The formation energy and mean nearest-neighbour distance given here for 16 crystals of four elements are results of PBE+D3(BJ) calculations run in GPAW.

| crystal | structure | formation energy (eV/atom) | mean nearest-neighbour distance (Å) |
|---|---|---|---|
| Re2TeSe2S | P3m1 | -0.10 | 2.5040 |
| GaCuTeSe | P-6m2 | -0.14 | 2.4680 |
| InSb3Te4Se2 | Pm | -0.21 | 2.9121 |
| TaW3Te4Se4 | Pmm2 | -0.38 | 2.6034 |
| Sn4TeSe3S4 | P3m1 | -0.41 | 2.6689 |
| WMo3Te4Se4 | P3m1 | -0.42 | 2.6087 |
| NbPt2Te4S2 | P3m1 | -0.44 | 2.6046 |
| VSnSe2S2 | P-3m1 | -0.53 | 2.5338 |
| Ga6In2Se5S3 | P3m1 | -0.58 | 2.4757 |
| NbPtSe3S | P3m1 | -0.62 | 2.5179 |
| TaNbW2Se8 | Pmm2 | -0.69 | 2.5602 |
| NbWSe2S2 | Pm | -0.88 | 2.4743 |
| TiWSe2S2 | P-6m2 | -0.93 | 2.4766 |
| TaW2MoS8 | P3m1 | -1.02 | 2.4202 |
| ZrHf2NbS8 | P-3m1 | -1.54 | 2.5262 |
| Ba2GaAuCl8 | P4mm | -1.62 | 2.6747 |

Among these crystals, the mean nearest-neighbour distance is largest for InSb3Te4Se2 (2.9121 Å) and smallest for TaW2MoS8 (2.4202 Å). No clear trend links the formation energy to the mean nearest-neighbour distance here.